Calculated effective hole mass and band gap for crystals of three elements

Below are the effective hole mass and band gap for 9 crystals of three elements, calculated with LDA as implemented in FLEUR. These calculations start from structures that had already been relaxed with PBE. The mean atomic mass column comes straight from the chemical formula rather than from the calculations.

\begin{tabular}{lrrrr}
\hline
crystal & structure & mean atomic mass (u) & hole mass (mₑ) & band gap (eV) \\
\hline
NaLi3H4 & Pmmm & 6.0 & 0.6 & 3.0 \\
Sc3AlN4 & P-43m & 27.2 & 1.9 & 2.4 \\
GaB3P4 & P-43m & 28.3 & 0.2 & 0.4 \\
GeSiC2 & P-4m2 & 31.2 & 0.4 & 1.5 \\
GaInO3 & R3c & 46.5 & 1.6 & 1.4 \\
GaBAs2 & P-4m2 & 57.6 & 0.1 & 0.3 \\
La4N3F3 & P2/m & 65.5 & 1.6 & 0.8 \\
Zn3HgS4 & P3m1 & 65.6 & 0.3 & 0.6 \\
BaSr3S4 & Pm-3m & 66.1 & 0.5 & 2.2 \\
\hline
\end{tabular}

Sc3AlN4 has the largest effective hole mass in the table at 1.9 mₑ, while GaBAs2 has the smallest at 0.1 mₑ. Crystals with a larger band gap tend to have a larger effective hole mass as well, though the trend is not strict. The trend breaks for BaSr3S4 relative to La4N3F3, where a larger band gap (2.2 eV rather than 0.8 eV) comes with an effective hole mass that is smaller, namely 0.5 mₑ rather than 1.6 mₑ.